**Films with (110) faces and their work function and density of states near the Fermi level**

So far, 11 films with (110) faces have been calculated with PBE in CP2K 2026.2, and their work function and density of states near the Fermi level are listed in the table. The crystal structures used here had been relaxed beforehand with PBEsol.

```
crystal           crystal structure                     film  work function (eV)  DOS within 0.2 eV of the Fermi level (states/eV per atom)
W6C5(110)                      C2/m                    8.7 Å               4.404                                                      0.369
Ta5As4(110)                    I4/m                   20.8 Å               4.002                                                      0.407
Li2GaPt(110)                  F-43m                    6.3 Å               3.709                                                      0.423
CoNiB2(110)                    Amm2                    5.2 Å               5.306                                                      0.455
Fe2Pt3Si(110)                     –  11 Å, Si at the surface               4.853                                                      0.506
Al5Ni2IrRu2(110)               P4mm                    6.3 Å               4.942                                                      0.604
LaO(110)                  rock salt                    9.0 Å               2.372                                                      0.608
TaNiSi(110)            half-Heusler                    6.0 Å               4.774                                                      0.625
CuPtO2(110)                    Pmna                    8.2 Å               5.081                                                      0.626
AlRu(110)                 CsCl type                    8.4 Å               4.855                                                      0.850
BaHg(110)                 CsCl type                    8.7 Å               2.525                                                      0.877
```

At 5.306 eV, the work function of CoNiB2(110) is the largest in the set, while LaO(110) comes lowest with 2.372 eV. In this table, work function and density of states near the Fermi level show no clear relation to each other. Taking the 3 crystals that contain nickel separately, their mean work function is 5.007 eV, and that of the others 3.975 eV. Similar work functions do not mean similar densities of states near the Fermi level, as Fe2Pt3Si(110) and AlRu(110) show with 4.853 eV and 4.855 eV against 0.506 states/eV per atom and 0.850 states/eV per atom.